We calculated minimum direct gaps for 10 crystals that contain sulfur. The method was r2SCAN. The program was VASP 6.6.1. The results are listed below. The crystal structures were relaxed with LDA before these calculations. Mean atomic masses were not calculated by the method. They are taken from the formula.

```json
[
  {"crystal": "Mg3ZnS4", "structure": "P4/mmm", "minimum direct gap (eV)": 2.319, "mean atomic mass (u)": 33.32},
  {"crystal": "Sc2SeS2", "structure": "I-4m2", "minimum direct gap (eV)": 0.832, "mean atomic mass (u)": 46.60},
  {"crystal": "Hf4SO7", "structure": "P1", "minimum direct gap (eV)": 3.916, "mean atomic mass (u)": 71.50},
  {"crystal": "Na2S", "structure": "antifluorite", "minimum direct gap (eV)": 3.324, "mean atomic mass (u)": 26.01},
  {"crystal": "La2S3", "structure": "Pnma", "minimum direct gap (eV)": 1.180, "mean atomic mass (u)": 74.80},
  {"crystal": "MgZn4S5", "structure": "R3m", "minimum direct gap (eV)": 2.997, "mean atomic mass (u)": 44.61},
  {"crystal": "Sr2ZrHfS2O4", "structure": "I4/m", "minimum direct gap (eV)": 3.106, "mean atomic mass (u)": 57.31},
  {"crystal": "Cd4PbSeS4", "structure": "I-4m2", "minimum direct gap (eV)": 1.578, "mean atomic mass (u)": 86.41},
  {"crystal": "ZnS", "structure": "P6_3mc", "minimum direct gap (eV)": 2.985, "mean atomic mass (u)": 48.72},
  {"crystal": "Ca2ZrTiS2O4", "structure": "I4mm", "minimum direct gap (eV)": 2.746, "mean atomic mass (u)": 34.74}
]
```

Knowing the minimum direct gap of a crystal here says little about its mean atomic mass. The minimum direct gap ranges from 0.832 eV for Sc2SeS2 to 3.916 eV for Hf4SO7. The 3 crystals that contain oxygen have a mean minimum direct gap of 3.256 eV. The others have a mean of 2.174 eV.